I calculated the band gaps of 10 crystals of space group P1 with LDA. The program used was GPAW. The results are collected in the table. A relaxation with r2SCAN was done first. The calculations here use the resulting structures. The mean atomic mass column was not calculated. It comes from the formula of each crystal.

| crystal | band gap (eV) | mean atomic mass (u) |
|---|---|---|
| Al3GaPN3 | 0.19 | 27.96 |
| TiSiGeSnO8 | 3.24 | 32.94 |
| Si6Ge3Sn3N16 | 2.61 | 34.52 |
| Al5Ga3As8 | 1.13 | 58.97 |
| HfTiW2O8 | 0.00 | 60.17 |
| GaAlAs2 | 0.88 | 61.64 |
| Be2SiSnSb2As2 | 0.17 | 69.77 |
| Cd2GeSnAsP3 | 0.16 | 73.00 |
| AlGa10InSb8As4 | 0.00 | 88.03 |
| PdPt3Te7Se | 0.00 | 138.65 |

I split the table into two groups. The 3 crystals that contain silicon have a mean band gap of 2.01 eV. For the rest, the mean is 0.34 eV. Most crystals with a larger band gap show a lower mean atomic mass. This does not have to hold for every pair. Comparing Si6Ge3Sn3N16 and Al3GaPN3 shows an exception. The band gap is larger for Si6Ge3Sn3N16 (2.61 eV) than for Al3GaPN3 (0.19 eV). The mean atomic mass, however, is higher for Si6Ge3Sn3N16 (34.52 u) than for Al3GaPN3 (27.96 u). Measured band gaps are usually larger than those from LDA.